**A look at minimum optical phonon frequency and formation energy across crystals of space group R3m**

Here are 10 crystals of space group R3m, and for each one we've got the minimum optical phonon frequency and formation energy, computed with PBEsol using VASP.

| crystal | min. optical phonon at Γ (cm⁻¹) | formation energy (eV/atom) |
|---|---|---|
| SiSnC2 | 167 | 0.39 |
| MgSiSeC | 110 | 0.18 |
| Si7SnC8 | 77 | -0.07 |
| MgSnAs2 | 45 | -0.21 |
| AlIn3P4 | 44 | -0.28 |
| CdSnBiP | 35 | 0.03 |
| In5Sb2As3 | 25 | -0.12 |
| Mg2Zn3TeS4 | 23 | -0.86 |
| CsSe3Cl | -55 | -0.43 |
| YAlB2N4 | -64 | -0.73 |

There's a general trend here: the higher the minimum optical phonon frequency, the higher the formation energy, more or less. MgSnAs2 and CdSnBiP don't follow the trend. The minimum optical phonon frequency of MgSnAs2 is 45 cm⁻¹, that of CdSnBiP 35 cm⁻¹, yet MgSnAs2 has the lower formation energy: -0.21 eV/atom against 0.03 eV/atom. AlIn3P4 and In5Sb2As3 don't follow it either: AlIn3P4 has the higher minimum optical phonon frequency, 44 cm⁻¹ to 25 cm⁻¹ for In5Sb2As3, but a formation energy of -0.28 eV/atom, which is lower than the -0.12 eV/atom of In5Sb2As3. The range of minimum optical phonon frequency runs from -64 cm⁻¹ for YAlB2N4 up to 167 cm⁻¹ for SiSnC2.

Look for minus signs in the phonon column. A negative value here stands for an imaginary frequency, and that tells us the structure is not stable as it is.